Below you will find 12 crystals that contain molybdenum. Their Poisson's ratio and bulk modulus were calculated with PBEsol, and SIESTA was the program used.

| crystal | structure | Poisson's ratio | bulk modulus (GPa) |
|---|---|---|---|
| AgMo3 | Cu3Au type | 0.331 | 245.46 |
| WMoO6 | Amm2 | 0.313 | 155.14 |
| HfMoN2 | P-3m1 | 0.232 | 314.65 |
| TiNb2MoN4 | P3m1 | 0.236 | 334.24 |
| Re3MoO12 | Im-3m | 0.279 | 252.52 |
| TaW2Mo | Pmmm | 0.308 | 294.26 |
| VMo | CsCl type | 0.362 | 242.33 |
| TaMo | Cmmm | 0.345 | 248.79 |
| TiMoN2 | P-3m1 | 0.223 | 340.80 |
| Hf3MoC4 | Pm-3m | 0.209 | 277.13 |
| HfCrMo2 | P2/m | 0.344 | 216.46 |
| HfMoN2 | P-6m2 | 0.244 | 313.11 |

The highest bulk modulus belongs to TiMoN2, at 340.80 GPa. At the other end sits WMoO6, whose bulk modulus of 155.14 GPa is the lowest in the table. Next, compare Poisson's ratio and bulk modulus. In this table, a higher Poisson's ratio usually goes along with a lower bulk modulus.

Looking closely, TiNb2MoN4 and Hf3MoC4 do not fit the pattern. The Poisson's ratio is 0.236 for TiNb2MoN4 and 0.209 for Hf3MoC4, while the bulk modulus is 334.24 GPa for TiNb2MoN4 and 277.13 GPa for Hf3MoC4, so the bulk modulus of TiNb2MoN4 is higher. Even with almost the same Poisson's ratio, 0.313 for WMoO6 and 0.308 for TaW2Mo, these two crystals differ clearly in bulk modulus, at 155.14 GPa and 294.26 GPa.